## Crystals with the wurtzite structure: bulk modulus, volume per atom and lattice parameter c

The table lists the bulk modulus, volume per atom and lattice parameter c of 9 crystals with the wurtzite structure, calculated with r2SCAN+D3(BJ) in GPAW.

| crystal | bulk modulus (GPa) | volume per atom (Å³) | c (Å) |
|---|---|---|---|
| CdSe | 54 | 28.30 | 7.04 |
| InP | 71 | 25.31 | 6.81 |
| CdS | 63 | 24.97 | 6.73 |
| AlAs | 79 | 22.65 | 6.57 |
| ZnSe | 68 | 22.20 | 6.52 |
| AlP | 93 | 20.35 | 6.33 |
| GaP | 93 | 20.30 | 6.34 |
| BP | 173 | 11.55 | 5.28 |
| AlN | 216 | 10.35 | 4.97 |

A higher bulk modulus usually goes with a smaller volume per atom in this set. The trend fails for InP against CdS: InP leads in bulk modulus (71 GPa against 63 GPa), but its volume per atom is larger (25.31 Å³ against 24.97 Å³). At 216 GPa, the bulk modulus of AlN is the highest in the set. CdSe has the lowest, 54 GPa.